This table covers 15 crystals that contain silicon. Its columns give the density and volume per atom. The numbers come from r2SCAN calculations run in VASP.

| crystal | structure | density (g/cm³) | volume per atom (Å³) |
|---|---|---|---|
| WSiO4 | I4_1md | 8.1 | 9.45 |
| Ti4Ni3IrSi4 | Pm | 7.0 | 13.38 |
| WMo2Si5Ge | Cm | 7.9 | 13.67 |
| W2Si3Ge | I4_1md | 10.5 | 13.84 |
| WMoSi2Ge2 | Cm | 9.4 | 14.22 |
| HfTiNb2Si8 | P2 | 6.0 | 14.77 |
| ZrTaNbSi6 | P2 | 6.5 | 15.12 |
| PtIrSiGe | Pm | 13.2 | 15.30 |
| Si3CO8 | Fmm2 | 2.0 | 15.40 |
| ZrTiMo2Si4 | Pmm2 | 5.9 | 15.72 |
| Si3Ge2SnC2 | Pmm2 | 4.7 | 16.48 |
| Si9Ge | Cm | 2.7 | 20.35 |
| Si3Bi | Im-3m | 5.8 | 20.82 |
| SiGe2 | C2/m | 4.4 | 21.81 |
| Mg3SiTe | Pm-3m | 3.0 | 25.28 |

There is a tendency in the table. Crystals with a higher density generally show a smaller volume per atom. It holds for most crystals, but not necessarily for all. Be careful with this trend. For PtIrSiGe, the density is 13.2 g/cm³ and the volume per atom is 15.30 Å³. For Ti4Ni3IrSi4, the density is 7.0 g/cm³ and the volume per atom is 13.38 Å³. Here the higher density comes with a volume per atom that is larger. Compare PtIrSiGe with Ti4Ni3IrSi4. The crystal PtIrSiGe has more room per atom. Yet PtIrSiGe is denser. This is because its atoms are heavier on average, at 122.00 u compared with 56.01 u. Since density is mean atomic mass divided by volume per atom, this fully explains the result.

Calculations like these cannot tell us whether every one of these crystals can be made. Some of them exist only on paper.